# Maximum atomic spin moments for crystals that contain nickel

I calculated the maximum atomic spin moments for 10 crystals that contain nickel with PBEsol, using VASP, and list the results below. Unlike the other columns, the mean atomic mass is fixed by the formula.

| crystal | max. spin moment of an atom (μB) | mean atomic mass (u) |
|---|---|---|
| Mn2NiO3 (P-3m1) | 4.1 | 36.09 |
| MgMn2GaNi4 (R-3m) | 3.3 | 54.83 |
| MnFe2Co3Ni2 (Pmmm) | 2.9 | 57.60 |
| Mn3Co3Ni2N2 (P-4m2) | 2.5 | 48.70 |
| Mn2CoNiSi2 (P-6m2) | 2.1 | 47.28 |
| Co2NiPd (R-3m) | 1.7 | 70.74 |
| MnAl4Co2Ni (Pmmm) | 1.3 | 42.43 |
| NiRh (WC type) | 0.8 | 80.80 |
| Ni2PdPt (P2/m) | 0.8 | 104.72 |
| Ni5Pt (C2/m) | 0.7 | 81.42 |

The maximum atomic spin moment is largest for Mn2NiO3 and smallest for Ni5Pt. As a rule, a higher mean atomic mass goes with a smaller maximum atomic spin moment here, with some exceptions.

MnFe2Co3Ni2 goes against this. Its mean atomic mass is higher than that of MnAl4Co2Ni (57.60 u against 42.43 u), yet its maximum atomic spin moment is larger (2.9 μB against 1.3 μB). Averaged over the 6 crystals that contain manganese, the maximum atomic spin moment is 2.7 μB. For the rest it is 1.0 μB.